Crystals of space group Pnnm that contain germanium: calculated formation energy, maximum atomic spin moment and lattice parameter c

For 9 crystals of space group Pnnm that contain germanium, the formation energy, maximum atomic spin moment and lattice parameter c were calculated with PBE using VASP, and the results are given below. Unlike the other columns, the mean atomic mass comes directly from the formula, not from the calculations.

| crystal | formation energy (eV/atom) | max. spin moment of an atom (μB) | mean atomic mass (u) | c (Å) |
|---|---|---|---|---|
| Sr2MnGe3 | -0.37 | 3.71 | 74.7 | 4.45 |
| Ca2MnGe3 | -0.42 | 3.49 | 58.8 | 4.28 |
| LuFe4Ge2 | -0.31 | 2.19 | 77.7 | 4.07 |
| Ca2GaNiGe2 | -0.46 | 0.00 | 59.0 | 4.05 |
| ScFe2Co2Ge2 | -0.35 | 2.19 | 60.0 | 3.98 |
| YFe4Ge2 | -0.33 | 2.26 | 65.4 | 4.08 |
| Ca2NiGe3 | -0.50 | 0.00 | 59.5 | 4.13 |
| CrGeTe2 | 0.01 | 3.70 | 95.0 | 4.11 |
| FeMo2Ge2 | 0.09 | 0.00 | 78.6 | 2.83 |

The lattice parameter c ranges from 2.83 Å for FeMo2Ge2 to 4.45 Å for Sr2MnGe3. As a tendency, the maximum atomic spin moment grows with the lattice parameter c across these crystals. The tendency does not hold for Ca2NiGe3 and LuFe4Ge2. With 4.13 Å against 4.07 Å, Ca2NiGe3 leads in lattice parameter c, while its maximum atomic spin moment of 0.00 μB is smaller than the 2.19 μB of LuFe4Ge2. Almost the same lattice parameter c (4.07 Å for LuFe4Ge2, 4.13 Å for Ca2NiGe3) goes with a clearly different maximum atomic spin moment (2.19 μB against 0.00 μB). Averaged over the 4 crystals that contain iron, the lattice parameter c is 3.74 Å, compared with 4.20 Å for the rest.